Computed mean nearest-neighbour distance and surface energy of films with (100) faces that contain phosphorus

This table lists mean nearest-neighbour distance and surface energy for 7 films with (100) faces that contain phosphorus. All values were calculated with SevenNet-l3i5 in SevenNet 0.13.0.

```
crystal           crystal structure    film  mean nearest-neighbour distance (Å)  surface energy (J/m²)
Co2ReWP2(100)                Pmn2_1   5.7 Å                                 2.26                    1.8
CaCo2P2(100)                 I4/mmm   3.8 Å                                 2.30                    1.3
AlGa4P5(100)                   Imm2   7.8 Å                                 2.34                    0.7
SrSnP(100)                   P4/nmm  10.8 Å                                 2.65                    0.6
Al2Ga3As2P3(100)               Imm2   3.9 Å                                 2.34                    0.6
Al2Ga3Sb4P(100)                Imm2   4.2 Å                                 2.55                    0.4
Na5SrCaP3(100)                I-4m2   9.9 Å                                 2.94                    0.3
```

Crystals with a larger mean nearest-neighbour distance mostly have a lower surface energy. SrSnP(100) and Al2Ga3Sb4P(100) run against this tendency. The mean nearest-neighbour distance of SrSnP(100) is larger, at 2.65 Å against 2.55 Å. Yet its surface energy is higher, at 0.6 J/m² against 0.4 J/m². The mean nearest-neighbour distance ranges from 2.26 Å for Co2ReWP2(100) to 2.94 Å for Na5SrCaP3(100).